**Mean nearest-neighbour distance and density of states near the Fermi level of crystals that contain selenium**

The mean nearest-neighbour distance and density of states near the Fermi level given here for 10 crystals that contain selenium were obtained by calculation, using LDA as implemented in SIESTA 5.4.2. The mean atomic mass needs no calculation. It is given by the formula of each crystal.

```
crystal            mean atomic mass (u)  mean nearest-neighbour distance (Å)  DOS within 0.2 eV of the Fermi level (states/eV per atom)
Hf2SeS (Imm2)                    117.00                                2.606                                                        0.1
InSe (I4/mmm)                     96.90                                2.668                                                        0.2
Al2Te2Se (R-3m)                   77.63                                2.680                                                        0.3
ZrPdSe4 (P2/m)                    85.59                                2.581                                                        0.3
TaSnSe4 (P-3m1)                  102.59                                2.648                                                        0.3
CuSe2 (Pnnm)                      73.83                                2.438                                                        0.5
NbMoTe2Se2 (P3m1)                100.33                                2.628                                                        0.6
TiSnSeS3 (P3m1)                   56.95                                2.549                                                        0.6
NbSeS (P-3m1)                     67.98                                2.495                                                        0.9
CoSe (P4/nmm)                     68.95                                2.290                                                        1.1
```

The density of states near the Fermi level ranges from 0.1 states/eV per atom for Hf2SeS to 1.1 states/eV per atom for CoSe. As a general tendency, the mean atomic mass is lower where the density of states near the Fermi level is higher. NbMoTe2Se2 and Al2Te2Se go against this tendency. The density of states near the Fermi level of NbMoTe2Se2 (0.6 states/eV per atom) is higher than that of Al2Te2Se (0.3 states/eV per atom), yet its mean atomic mass (100.33 u) is higher than the mean atomic mass of Al2Te2Se (77.63 u). Likewise, TaSnSe4 has a higher density of states near the Fermi level than InSe (0.3 states/eV per atom and 0.2 states/eV per atom), yet the mean atomic mass of TaSnSe4 (102.59 u) is higher than the mean atomic mass of InSe (96.90 u).